We compute the volume per atom, minimum optical phonon frequency and maximum zone-centre phonon frequency without LO shift of 9 crystals of space group P-6m2 with r2SCAN+rVV10, using VASP 6.6.1, and collect the results in the table below. The mean atomic mass does not come from the calculations but follows directly from the formula.

| crystal | mean atomic mass (u) | volume per atom (Å³) | min. optical phonon at Γ (cm⁻¹) | max. phonon at Γ, no LO shift (cm⁻¹) |
|---|---|---|---|---|
| InTe | 121 | 35.941 | 16.87 | 206 |
| GaInTeSe | 98 | 30.006 | 24.21 | 282 |
| InSe | 97 | 29.538 | 17.94 | 229 |
| InS | 73 | 26.309 | 23.11 | 297 |
| Ga2TeS | 75 | 25.880 | 14.04 | 319 |
| BSb | 66 | 23.262 | -129.67 | 733 |
| BAs | 43 | 18.568 | 27.82 | 849 |
| InBPN | 43 | 17.354 | -113.38 | 743 |
| AlN | 20 | 11.814 | -249.49 | 880 |

Of all entries, InTe shows the largest volume per atom, at 35.941 Å³, while AlN shows the smallest volume per atom, at 11.814 Å³. A larger volume per atom mostly goes with a higher mean atomic mass in this set. One exception is InS: its volume per atom is larger than that of Ga2TeS (26.309 Å³ against 25.880 Å³), yet its mean atomic mass is lower (73 u against 75 u). Along the series InS 26.309 Å³, InSe 29.538 Å³, InTe 35.941 Å³, only one element changes, moving down a group, and the volume per atom rises at each step. For the 3 entries that contain tellurium, the average volume per atom comes to 30.609 Å³, while the remaining entries average 21.141 Å³. A minus sign in front of a frequency marks it as imaginary. Such a mode means that the crystal is unstable in the structure listed.